Computed surface energy and mean nearest-neighbour distance of films that contain magnesium

For 9 films that contain magnesium, CHGNet 0.3.0 calculations in the chgnet package yield the surface energy and mean nearest-neighbour distance shown in the table.

\begin{tabular}{lrrrr}
\hline
crystal & crystal structure & film & surface energy (J/m²) & mean nearest-neighbour distance (Å) \\
\hline
MgCdTe2(11-20) & R3m & 4.6 Å & 0.15 & 2.7270 \\
MgZn3O4(010) & Amm2 & 11.9 Å & 2.10 & 1.9348 \\
Mg2Zn2CdTe5(010) & Imm2 & 8.9 Å & 0.13 & 2.6857 \\
MgZn2CdO4(010) & Amm2 & 11.8 Å & 1.72 & 1.9747 \\
MgAlGaO4(11-20) & R3m & 7.9 Å & 0.74 & 1.9023 \\
Mg4PBr5(10-10) & P-62m & 6.8 Å & 0.07 & 2.5669 \\
Mg3ZnCd2Te6(010) & Cm & 6.8 Å & 0.15 & 2.7123 \\
Mg3ZnO4(110) & P4/mmm & 10.6 Å & 0.71 & 2.1143 \\
Sr2MgWO6(100) & I4/m & 5.5 Å & 0.97 & 1.9616 \\
\hline
\end{tabular}

At 2.10 J/m², the surface energy of MgZn3O4(010) is the highest in the set. Mg4PBr5(10-10) has the lowest, 0.07 J/m². Crystals with a larger mean nearest-neighbour distance mostly have a lower surface energy. MgCdTe2(11-20) and Mg4PBr5(10-10) go the other way. MgCdTe2(11-20) has the larger mean nearest-neighbour distance, 2.7270 Å against 2.5669 Å, and still its surface energy is higher, 0.15 J/m² against 0.07 J/m². MgZn3O4(010) and MgAlGaO4(11-20) agree closely in mean nearest-neighbour distance at 1.9348 Å and 1.9023 Å, but their surface energies of 2.10 J/m² and 0.74 J/m² are clearly apart. The 5 crystals that contain oxygen have a mean surface energy of 1.25 J/m², the others 0.12 J/m².